Table of substitution energy and distance to the site's neighbours: indium-doped crystals

Logged here are 13 indium-doped crystals with their substitution energy and distance to the site's neighbours, computed at the r2SCAN level using the unnamed code.

```json
[
  {"crystal": "MgGeO3", "crystal structure": "R-3", "defect": "In-doped, cell of 40 atoms", "substitution energy (eV)": 5.519, "mean distance to neighbours (Å)": 2.205},
  {"crystal": "Si5Ge6Sn", "crystal structure": "P3m1", "defect": "In-doped, cell of 48 atoms", "substitution energy (eV)": -0.106, "mean distance to neighbours (Å)": 2.557},
  {"crystal": "SiGe3", "crystal structure": "P2/m", "defect": "In-doped, cell of 32 atoms", "substitution energy (eV)": 0.793, "mean distance to neighbours (Å)": 2.565},
  {"crystal": "Mg2Zn2SiGeS8", "crystal structure": "C2/m", "defect": "In-doped, cell of 28 atoms", "substitution energy (eV)": -0.214, "mean distance to neighbours (Å)": 2.586},
  {"crystal": "Si2Sn", "crystal structure": "Cm", "defect": "In-doped, cell of 36 atoms", "substitution energy (eV)": 0.198, "mean distance to neighbours (Å)": 2.613},
  {"crystal": "MnRhSb", "crystal structure": "half-Heusler", "defect": "In-doped, cell of 24 atoms", "substitution energy (eV)": 0.866, "mean distance to neighbours (Å)": 2.685},
  {"crystal": "VZn3", "crystal structure": "Cu3Au type", "defect": "In-doped, cell of 32 atoms", "substitution energy (eV)": 0.369, "mean distance to neighbours (Å)": 2.748},
  {"crystal": "ScS", "crystal structure": "rock salt", "defect": "In-doped, cell of 54 atoms", "substitution energy (eV)": 3.904, "mean distance to neighbours (Å)": 2.753},
  {"crystal": "ZnHg2Te3", "crystal structure": "C2", "defect": "In-doped, cell of 24 atoms", "substitution energy (eV)": 0.227, "mean distance to neighbours (Å)": 2.892},
  {"crystal": "CdBr2", "crystal structure": "–", "defect": "In-doped, sheet, cell of 36 atoms", "substitution energy (eV)": 1.056, "mean distance to neighbours (Å)": 2.911},
  {"crystal": "K2GeSnSb2", "crystal structure": "P3m1", "defect": "In-doped, cell of 48 atoms", "substitution energy (eV)": 0.549, "mean distance to neighbours (Å)": 2.911},
  {"crystal": "Sn3PbTe4", "crystal structure": "Cmmm", "defect": "In-doped, cell of 32 atoms", "substitution energy (eV)": -0.060, "mean distance to neighbours (Å)": 3.161},
  {"crystal": "Y2ZnPt", "crystal structure": "P4/mmm", "defect": "In-doped, cell of 32 atoms", "substitution energy (eV)": -0.340, "mean distance to neighbours (Å)": 3.317}
]
```

Of the crystals listed, In-doped MgGeO3 has the highest substitution energy, at 5.519 eV, whilst In-doped Y2ZnPt has the lowest, at -0.340 eV. Sorting by distance to the site's neighbours does not bring the substitution energy into any recognisable order here. Distance to the site's neighbours hardly separates In-doped VZn3 from In-doped ScS (2.748 Å and 2.753 Å), whereas substitution energy does so clearly (0.369 eV and 3.904 eV). For the defect energies, atoms are exchanged with the pure elements, and the defects carry no charge.